In the following table, 7 crystals that contain hydrogen are compared by their minimum direct gap, effective hole mass and volume per atom, as calculated with vdW-DF-cx in SIESTA.

| crystal | structure | minimum direct gap (eV) | hole mass (mₑ) | volume per atom (Å³) |
|---|---|---|---|---|
| H2SeO3 | P1 | 4.0 | 2.90 | 10.528 |
| CaH12Br2O6 | P321 | 4.4 | 1.29 | 10.184 |
| MgH2 | Pbcn | 3.9 | 1.20 | 10.172 |
| PHF2 | P2_12_12_1 | 2.8 | 1.05 | 11.849 |
| RbH | rock salt | 2.9 | 0.90 | 26.994 |
| ScInH2F2 | R3m | 1.5 | 0.64 | 15.618 |
| Sc2H3Br3 | R32 | 2.1 | 0.52 | 15.963 |

Across the table, the effective hole mass is usually larger where the minimum direct gap is larger. Against this tendency, the effective hole mass of CaH12Br2O6 is smaller than that of H2SeO3, 1.29 mₑ as opposed to 2.90 mₑ, even though CaH12Br2O6 has the larger minimum direct gap of the two (4.4 eV as opposed to 4.0 eV). At 2.90 mₑ, H2SeO3 has the largest effective hole mass in the table, and Sc2H3Br3, at 0.52 mₑ, has the smallest.